Calculated lattice parameter a and density for crystals of the CsCl type

Calculated with MS2 in GPAW 26.7.0: lattice parameter a and density for 10 crystals of the CsCl type. Mean atomic mass is not a calculated result. It follows from the formula.

| crystal | mean atomic mass (u) | a (Å) | density (g/cm³) |
|---|---|---|---|
| MgPd | 65.36 | 3.153 | 6.925 |
| YAs | 81.91 | 3.556 | 6.052 |
| CsCl | 84.18 | 4.132 | 3.964 |
| GaPd | 88.07 | 3.063 | 10.183 |
| CsBr | 106.41 | 4.327 | 4.354 |
| CdAg | 110.14 | 3.309 | 10.098 |
| TiAu | 122.42 | 3.244 | 11.912 |
| CsI | 129.91 | 4.613 | 4.364 |
| PtRu | 148.07 | 3.071 | 16.980 |
| LuIr | 183.59 | 3.307 | 16.856 |

A larger lattice parameter a generally goes with a lower density here, though not in every case. One exception: the lattice parameter a of CsI is larger than that of CsCl, 4.613 Å against 4.132 Å, yet its density, 4.364 g/cm³, is higher than 3.964 g/cm³.

The same holds for LuIr and MgPd, with 3.307 Å and 3.153 Å for lattice parameter a, and 16.856 g/cm³ and 6.925 g/cm³ for density. So LuIr combines the larger lattice parameter a with the higher density. CdAg and LuIr differ little in lattice parameter a, 3.309 Å against 3.307 Å, yet clearly in density, 10.098 g/cm³ against 16.856 g/cm³.